# Poisson's ratio, Young's modulus and maximum zone-centre phonon frequency without LO shift calculated for crystals of space group R3m that contain platinum

For this part of the report, 13 crystals of space group R3m that contain platinum were calculated with PET-OMAD-S in UPET, and their Poisson's ratio, Young's modulus and maximum zone-centre phonon frequency without LO shift are given in the table.

```
crystal	Poisson's ratio	Young's modulus (GPa)	max. phonon at Γ, no LO shift (cm⁻¹)
PdPtTe2	0.4096	39.6	201.6
PtPbTeSe	0.3960	38.8	173.4
LaZnGaPt	0.3924	56.8	197.1
Li2Cd4AuPt	0.3772	50.0	340.9
BaZnGaPt	0.3368	54.5	199.5
CaZnGaPt	0.3189	69.9	214.9
AgPtRh3	0.3146	255.1	233.4
Al2Cu4Pt	0.3119	156.5	344.9
AgPtRu3	0.3104	273.0	265.9
LuScPt2Bi2	0.3028	117.8	215.3
AgPtIr3	0.3024	319.8	201.9
Lu2Pt2BiSb	0.2897	126.2	148.5
PtSn3SeS7	0.2443	57.7	324.2
```

Crystals with a higher Young's modulus tended to have a lower Poisson's ratio. An exception to this was AgPtRh3: its Young's modulus (255.1 GPa) was higher than that of PtSn3SeS7 (57.7 GPa), but its Poisson's ratio (0.3146) was higher than that of PtSn3SeS7 (0.2443). Although the Young's modulus of LaZnGaPt (56.8 GPa) was very close to that of PtSn3SeS7 (57.7 GPa), the Poisson's ratio was clearly different: 0.3924 for LaZnGaPt and 0.2443 for PtSn3SeS7.